Band gap and formation energy of crystals of space group C2

Calculations with PBEsol, run in VASP, supplied the band gap and formation energy of the 9 crystals of space group C2 collected in the table below. Unlike the other columns, the mean atomic mass needs no calculation of this kind, since it comes straight from the formula.

\begin{tabular}{lrrr}
\hline
crystal & band gap (eV) & formation energy (eV/atom) & mean atomic mass (u) \\
\hline
Co3NiCu4 & 0.000 & 0.128 & 61 \\
Ni4WMo3Se16 & 0.000 & -0.292 & 82 \\
Ti2TaNbMo2Si12 & 0.000 & -0.627 & 50 \\
Ta3Si5Ge & 0.000 & -0.524 & 84 \\
Bi4Te3Se3 & 0.342 & -0.184 & 146 \\
Al2Ga4As3P3 & 1.291 & -0.402 & 54 \\
Ti2CO6 & 3.216 & -2.392 & 23 \\
LaYGe2O7 & 3.901 & -2.690 & 44 \\
LaYTa2O8 & 3.917 & -3.337 & 60 \\
\hline
\end{tabular}

Broadly speaking, a larger band gap goes hand in hand with a lower formation energy in this table. Not every crystal follows suit. Although Bi4Te3Se3 exceeds Ti2TaNbMo2Si12 in band gap, with 0.342 eV against 0.000 eV, its formation energy of -0.184 eV/atom is higher than that of Ti2TaNbMo2Si12, which is -0.627 eV/atom. Averaged over the 3 crystals that contain oxygen, the band gap comes to 3.678 eV. The remaining crystals average 0.272 eV.